Surface energy and mean nearest-neighbour distance of films with (100) faces: calculated values

For 12 films with (100) faces I computed the surface energy and mean nearest-neighbour distance with SevenNet-0 in SevenNet 0.13.0. The table gives the results.

```
crystal          crystal structure    film  surface energy (J/m²)  mean nearest-neighbour distance (Å)
Tl2CdSnTe4(100)              I-42m  13.0 Å                   0.06                                 3.01
ZrTiSi2(100)                Pmn2_1   3.7 Å                   1.83                                 2.57
Al5Ni(100)                    Cmmm   5.9 Å                   0.57                                 2.60
MnFe5(100)                    C2/m  13.6 Å                   1.70                                 2.40
Ag2S(100)                     Cmcm   4.6 Å                   0.14                                 2.39
SnO2(100)                 P4_2/nmc  14.4 Å                   0.75                                 2.08
ZrGeSb(100)                 P4/nmm   9.5 Å                   1.08                                 2.83
KMnP(100)                   P4/nmm   3.8 Å                   0.64                                 2.56
ZrSiO4(100)                  I-4m2   7.4 Å                   0.43                                 1.81
ZrNiGe2(100)                Pmn2_1   3.9 Å                   1.07                                 2.44
Zr5HfAgAu2(100)               Fmm2   9.2 Å                   1.34                                 2.96
MnCoAs2(100)                Pmn2_1   3.4 Å                   0.74                                 2.37
```

The surface energy and the mean nearest-neighbour distance do not appear to be related in any clear way here.